**The elastic constant C33, volume per atom, shear modulus and elastic constant C11 of crystals that contain manganese**

The table lists the elastic constant C33, volume per atom, shear modulus and elastic constant C11 of 6 crystals that contain manganese. All values were calculated with r2SCAN in VASP 6.6.1.

| crystal | structure | C33 (GPa) | volume per atom (Å³) | shear modulus (GPa) | C11 (GPa) |
|---|---|---|---|---|---|
| MnNi | CsCl type | 174 | 12.422 | 59.4 | 185.6 |
| MnSi2 | P4/mmm | 391 | 12.997 | 108.5 | 378.7 |
| MnPt | P4/mmm | 239 | 15.015 | 81.4 | 294.6 |
| MnAl2 | P4/mmm | 298 | 16.270 | 71.4 | 220.7 |
| MnGa2 | P4/mmm | 275 | 16.299 | 57.7 | 203.3 |
| MnS | R-3m | 143 | 17.232 | 47.0 | 147.5 |

- The elastic constant C33 is highest for MnSi2, with 391 GPa. It is lowest for MnS, with 143 GPa.
- In most cases, a higher elastic constant C11 goes with a higher elastic constant C33.
- The tendency fails for MnPt and MnAl2. Of the two, MnPt has the higher elastic constant C11, with 294.6 GPa against 220.7 GPa. But the elastic constant C33 of MnPt is lower: 239 GPa against 298 GPa.